# Formation energy and longitudinal speed of sound of crystals that contain magnesium

This table holds calculated formation energy and longitudinal speed of sound for 15 crystals that contain magnesium. The method was r2SCAN, and the program GPAW 26.7.0.

| crystal | formation energy (eV/atom) | longitudinal speed of sound (km/s) |
|---|---|---|
| MgO (zinc blende) | -2.8122 | 8.276 |
| Ca3MgSe4 (Pm-3m) | -2.0567 | 5.223 |
| NaMg2AlSe4 (I-42m) | -1.3337 | 4.346 |
| Mg2AlAgSe4 (I-42m) | -1.1068 | 4.361 |
| CsKMgSe2 (P-4m2) | -1.0259 | 3.304 |
| MgZn3Se4 (P-4m2) | -0.9972 | 4.497 |
| CsKMgTe2 (P-4m2) | -0.8988 | 2.879 |
| MgAu (CsCl type) | -0.6219 | 3.622 |
| MgSnPbTe3 (P3m1) | -0.5574 | 3.462 |
| MgSiP2 (I-42d) | -0.5280 | 7.530 |
| Mg2SiGeP4 (I-4) | -0.4679 | 6.837 |
| MgGeP2 (I-42d) | -0.4066 | 6.301 |
| Mg2SiGeAs4 (I-4) | -0.3963 | 5.191 |
| Mg2Sn (antifluorite) | -0.2630 | 5.152 |
| MgAg (CsCl type) | -0.2179 | 4.301 |

The values of the formation energy and of the longitudinal speed of sound appear unrelated in this table. The highest longitudinal speed of sound in the table is that of MgO, at 8.276 km/s, and the lowest is that of CsKMgTe2, at 2.879 km/s.